Maximum shift of a host atom and outward shift of the neighbours for a set of point defects in crystals that contain magnesium

For 10 point defects in crystals that contain magnesium, I calculated the maximum shift of a host atom and outward shift of the neighbours with SevenNet-l3i5 in SevenNet 0.13.0. The results are in the table below.

| crystal | crystal structure | defect | max. shift of a host atom (Å) | mean outward shift of neighbours (Å) |
|---|---|---|---|---|
| CaMgO2 | R-3m | Mg vacancy, cell of 27 atoms | 0.22 | 0.21 |
| MgScGaO4 | Imma | O vacancy (next to 2 Ga, 1 Mg and 1 Sc), cell of 27 atoms | 1.06 | 0.00 |
| MgCuSi | P-62m | Mg vacancy, cell of 26 atoms | 0.20 | −0.03 |
| Mg2Mn2N | P4/mmm | Mn vacancy (10-fold site), cell of 29 atoms | 0.23 | 0.18 |
| MgZrHf2 | Pmm2 | Zr-on-Hf antisite (site 3 of 4), cell of 24 atoms | 0.02 | 0.01 |
| MgSiO3 | C2/m | O vacancy (next to 1 Si), cell of 29 atoms | 0.16 | −0.16 |
| BaSrMgTeO6 | F-43m | Te vacancy, cell of 39 atoms | 0.18 | 0.09 |
| Mg3ZnO4 | Cmmm | Zn vacancy, −1% biaxial strain in the (001) plane, cell of 31 atoms | 0.10 | 0.08 |
| MgAlGaO4 | Imma | O vacancy (next to 1 Al, 2 Ga and 1 Mg), cell of 27 atoms | 0.30 | −0.13 |
| Mg3Zn2CdO6 | Pm | Zn vacancy (site 2 of 2), cell of 23 atoms | 0.27 | 0.24 |

There is no evident connection between the outward shift of the neighbours and the maximum shift of a host atom among these crystals. In the table, the O vacancy in MgScGaO4 has the largest maximum shift of a host atom and the Zr-on-Hf antisite in MgZrHf2 the smallest maximum shift of a host atom, with values of 1.06 Å and 0.02 Å respectively.